### Calculated degree of spin polarisation near the Fermi level and density of states near the Fermi level for crystals that contain antimony

For 10 crystals that contain antimony, degree of spin polarisation near the Fermi level and density of states near the Fermi level were calculated with SCAN, using VASP. The table gives the results. The crystal structures were relaxed beforehand with PBE. The mean atomic mass is not a calculated result. It follows from the formula.

```
crystal	mean atomic mass (u)	degree of spin polarisation (%)	DOS within 0.2 eV of the Fermi level (states/eV per atom)
SmSbTe (P4/nmm)	133.2	56	1.16
Mn2FeCuSb2 (R3m)	78.8	17	0.57
BaMnSb2 (I4/mmm)	108.9	46	0.47
BaCrSb2 (I4/mmm)	108.2	84	0.41
MnFeSb2O6 (R3)	45.0	32	0.41
Mn2CoAuSb2 (R3m)	101.5	55	0.38
Mn2CoCuSb2 (R3m)	79.3	69	0.32
Ti2BiSbO6 (Cm)	52.2	71	0.22
Mn2NiCuSb2 (R3m)	79.3	78	0.19
Mn2BiSbO6 (Cm)	53.7	100	0.13
```

Of all entries, Mn2BiSbO6 shows the highest degree of spin polarisation near the Fermi level (100 %) and Mn2FeCuSb2 the lowest (17 %). Density of states near the Fermi level and degree of spin polarisation near the Fermi level tend to move in opposite directions. A higher density of states near the Fermi level usually comes with a lower degree of spin polarisation near the Fermi level. The tendency does not always hold. For SmSbTe, the density of states near the Fermi level is higher than for MnFeSb2O6 (1.16 states/eV per atom against 0.41 states/eV per atom), and still its degree of spin polarisation near the Fermi level is higher (56 % against 32 %). These results say nothing about whether each crystal can be made. A few exist only on paper.